Computed band gaps for crystals that contain oxygen

For this table we took 14 crystals that contain oxygen and ran PBE+U calculations in SIESTA to get their band gaps. We did not relax the structures in these runs. That had been done beforehand with PBEsol. We did not compute the mean atomic mass. We just read it off the chemical formula.

```
crystal	structure	band gap (eV)	mean atomic mass (u)
TaVO5	P2/m	0.7	44.56
Hf2N2O	I4/mmm	1.8	80.20
Li2TaSbO6	R-3	2.9	41.26
Zr2N2O	I4/mmm	1.5	45.29
TiSnO4	P6_3	3.9	38.43
PbTiO3	Imma	1.9	60.61
Al2O3	R-3c	6.0	20.39
Li2TaVO6	R-3	1.6	34.18
ZrTiO4	Pmn2_1	3.6	33.85
Li2ZrO3	C2/c	3.9	25.52
GaIn3Cu4O8	P-3m1	0.5	49.77
SnO2	Pbcn	1.1	50.24
Cr2O3	R-3c	2.7	30.40
MgCrO4	Cmcm	2.5	23.38
```

Of all the crystals, Al2O3 had the largest band gap, 6.0 eV, and GaIn3Cu4O8 had the smallest band gap, 0.5 eV. When we lined up mean atomic mass against band gap, the crystals with a higher mean atomic mass mostly had a smaller band gap, though not in every case. An exception we marked was TiSnO4. Its mean atomic mass of 38.43 u was higher than the 23.38 u of MgCrO4, but its band gap of 3.9 eV came out larger than the 2.5 eV of MgCrO4.